## Calculated band gaps for crystals that contain aluminium

For 18 crystals that contain aluminium, the band gaps given below were obtained from HSE06@PBE calculations performed in GPAW. Geometries were taken from a prior relaxation with PBE. The mean atomic mass follows from the formula alone and was not calculated.

```
crystal,mean atomic mass (u),band gap (eV)
AlGa4Sb3AsP (Cm),77.71,0.8
Al2GaSb3 (Imm2),81.49,1.3
AlGa6N7 (C2/m),38.81,1.8
AlGa2As2P (I-4m2),57.87,1.8
Al2Ga2AsP3 (Cm),45.16,2.0
Al4As3P (I-42m),45.46,2.0
AlGaPN (I2_12_12_1),35.42,2.6
TaAlPb2O6 (P4/mmm),71.83,3.0
Y2Al3GaN6 (Cm),34.38,3.2
ZnAl2Ga2CdO8 (C2/m),35.66,3.2
Al2GaN3 (P-3m1),27.62,3.3
LaAl2BiO6 (I-42m),49.78,3.9
Al3In3WO12 (R3),42.17,4.2
La5AlO9 (R3),57.70,6.0
Al4As3PO16 (I-4),25.82,6.3
LaYAl2O6 (R32),37.78,6.7
KAlF4 (I-4m2),23.68,8.6
CaLiAlF6 (P-31c),20.89,9.9
```

A larger band gap generally goes with a lower mean atomic mass in this set. The tendency does not hold for La5AlO9 relative to AlGaPN: with 6.0 eV against 2.6 eV, La5AlO9 has the larger band gap, but its mean atomic mass of 57.70 u is higher than that of AlGaPN, 35.42 u. Likewise, TaAlPb2O6 has a larger band gap than AlGa6N7 (3.0 eV and 1.8 eV, respectively), while the mean atomic mass of TaAlPb2O6 (71.83 u) is higher than that of AlGa6N7 (38.81 u). The 9 crystals that contain gallium have a mean band gap of 2.2 eV, the others one of 5.6 eV.